Crystals of space group R3m: minimum direct gaps

For 9 crystals of space group R3m, the minimum direct gaps were calculated with HSE06+D3(BJ) using the unnamed code, and the results are given below. The geometries had been relaxed with a different method, PBEsol, prior to these calculations. Mean atomic masses were taken from the formulas and did not come from the calculations.

| crystal | minimum direct gap (eV) | mean atomic mass (u) |
|---|---|---|
| Li4CuAuSb2 | 0.627 | 66.47 |
| Al2GaIn2P5 | 1.990 | 50.82 |
| Al2GaInP4 | 2.224 | 45.30 |
| Y2ScGaN4 | 2.401 | 43.56 |
| Zn3AlInO6 | 3.098 | 39.45 |
| SiGe4SnN8 | 2.806 | 39.24 |
| ZnBeS2 | 4.580 | 34.63 |
| TiSiC2 | 2.217 | 24.99 |
| Al2O3 | 5.940 | 20.39 |

A larger minimum direct gap generally went together with a lower mean atomic mass. Zn3AlInO6 was an exception when compared with TiSiC2. Its minimum direct gap was larger, 3.098 eV against 2.217 eV, and yet its mean atomic mass was higher, 39.45 u against 24.99 u. Of all entries, the minimum direct gap of Al2O3 was largest (5.940 eV), and that of Li4CuAuSb2 was smallest (0.627 eV).